Bulk modulus, shear modulus, mean nearest-neighbour distance and minimum optical phonon frequency of selected crystals of four elements

All values below are calculated results, not measurements: bulk modulus, shear modulus, mean nearest-neighbour distance and minimum optical phonon frequency of 18 crystals of four elements, obtained with PET-OMat-S using UPET.

```
crystal      structure  bulk modulus (GPa)  shear modulus (GPa)  mean nearest-neighbour distance (Å)  min. optical phonon at Γ (cm⁻¹)
Ta5WC2N4            Cm               301.9                174.0                                2.085                           132.87
ZrHf2Ti2N5        Imm2               249.0                140.6                                2.190                           115.03
TiMoCN             R3m               271.7                137.9                                2.128                           143.06
Ta2NbSi3Ge3         C2               165.3                109.8                                2.622                            99.27
Ba2TaRuO6        Fm-3m               162.1                 79.4                                2.196                           118.07
NbMo3Si3Ge          Pm               183.5                 75.5                                2.527                            99.44
Ti2TaNbRu4      P4/mmm               219.5                 71.2                                2.706                           116.25
MnFe2CoPd2        P2/m               157.8                 56.6                                2.522                            68.90
Pd3PtSi3Ge          Pm               142.6                 55.0                                2.457                            68.44
WMoN3F3             Cm                89.6                 43.7                                1.872                            51.27
Ca3Ag3AsP2         P-6                63.6                 38.1                                2.793                            67.26
Si3Ge4Sn2C          Cm                67.4                 37.6                                2.291                            48.87
AlNiPtAs        Pmn2_1               131.2                 32.7                                2.461                            62.66
BeAg2SnS4          I-4                60.0                 20.9                                2.278                            37.74
KNbCuN2          P-4m2                54.7                 20.2                                2.250                            64.94
BaHfPCl            R3m                40.9                 19.4                                2.768                            83.71
Ge3Sn2Te4Se         Cm                29.1                 16.4                                2.846                            37.33
Na5Sb5P6H2          Cm                21.5                 12.1                                2.473                            44.33
```

Bulk modulus tends to follow shear modulus: the entries with a higher shear modulus mostly show a higher bulk modulus. Ta2NbSi3Ge3 goes against this: its shear modulus is higher than that of Ti2TaNbRu4 (109.8 GPa against 71.2 GPa), yet its bulk modulus is lower (165.3 GPa against 219.5 GPa).